The following table contains calculated elastic constant C12, mean nearest-neighbour distance, minimum optical phonon frequency and elastic constant C33 for 16 crystals that contain silver. All calculations used SevenNet-0 and were run in SevenNet 0.13.0.

```
crystal    structure  C12 (GPa)  mean nearest-neighbour distance (Å)  min. optical phonon at Γ (cm⁻¹)  C33 (GPa)
Ti2Cu3Ag        P3m1      127.7                                2.638                               47     131.17
TaCo2Ag       P4/mmm      116.0                                2.651                               81     228.55
NaNb2AgO6         R3       86.3                                2.016                               71     162.29
Al2CuAg          R3m       86.1                                2.622                               73     187.93
Al5Ag2          R-3m       68.4                                2.805                               43     126.36
AgSbF4          R-3m       63.8                                2.316                             −184      75.52
TlAgO2          R-3m       57.6                                2.157                               61     200.33
NaAg4Sn2        R-3m       52.3                                2.894                               29      28.46
MgAg            P3m1       47.5                                2.911                               19      97.28
MgAg2SiS4        I-4       46.3                                2.304                               38      58.41
ZnAg2GeS4      I-42m       45.4                                2.357                               51      73.08
InAg3O2         R-3m       44.8                                2.126                               35      94.49
NaAgSn      P6_3/mmc       44.7                                2.957                               32      71.84
ScAgS2          P3m1       44.5                                2.533                               42      94.66
ZnAg2SiS4      I-42m       43.7                                2.290                               44      72.77
Ag2SnF6        P-31m       42.0                                2.125                               26      68.07
```

Across the table, the elastic constant C33 is highest for TaCo2Ag (228.55 GPa) and lowest for NaAg4Sn2 (28.46 GPa). On the whole, the minimum optical phonon frequency tends to be higher where the elastic constant C33 is higher. AgSbF4 and MgAg2SiS4 depart from this trend: AgSbF4 has the higher elastic constant C33 (75.52 GPa against 58.41 GPa), yet its minimum optical phonon frequency is lower (−184 cm⁻¹ against 38 cm⁻¹). Of the crystals listed, 3 contain tin. Their elastic constant C33 averages 56.12 GPa, whereas the remaining crystals average 123.30 GPa. The table follows the usual convention of reporting imaginary phonon frequencies as negative values. A structure with such a frequency is not stable in this form. Whether each of these crystals can actually be prepared is not addressed by the calculations, and several exist only as theoretical structures.